Crystals that contain silver: Young's modulus, Poisson's ratio and elastic constant C33

The table below lists the Young's modulus, Poisson's ratio and elastic constant C33 of 19 crystals that contain silver, all calculated with PBEsol in the unnamed plane-wave code.

```
crystal      structure  Young's modulus (GPa)  Poisson's ratio  C33 (GPa)
YAgSi            P-62m                    153           0.2475        173
Ca3Ag3SbAs2      P-62m                     99           0.2548        121
Ca3Ag3SbP2       P-62m                    102           0.2574        121
AlAgSiTe4          I-4                     49           0.2608         51
Cs3K2AgSb2        R-3m                     21           0.2742         38
TaCo2Ag         P4/mmm                    282           0.2973        317
Y4CdAgHg2         R-3m                     79           0.3186        129
AlCuAgIr          P3m1                    186           0.3188        296
LiAgB2Te4          I-4                     58           0.3235         64
Cu2AgRh           P3m1                    164           0.3454        282
CoCu2Ag          P-6m2                    145           0.3493        261
CuAg           WC type                    115           0.3596        225
Ag2HgSiTe4       I-42m                     40           0.3632         59
AlCu2Ag           P4mm                    101           0.3748        138
CdAg2GeSe4       I-42m                     41           0.3788         69
MgAg2SiSe4       I-42m                     41           0.3802         70
AlAg              R-3m                     74           0.3818        206
Ag6TeO6            R-3                     47           0.3862         72
TaNbAg2O6           R3                    113           0.3905        240
```

On the whole, the Young's modulus is higher where the elastic constant C33 is higher. The trend does not hold for AlAg and Ca3Ag3SbP2. With 206 GPa, AlAg has the higher elastic constant C33 (against 121 GPa for Ca3Ag3SbP2), but its Young's modulus is lower: 74 GPa against 102 GPa. The elastic constant C33 ranges from 38 GPa for Cs3K2AgSb2 to 317 GPa for TaCo2Ag.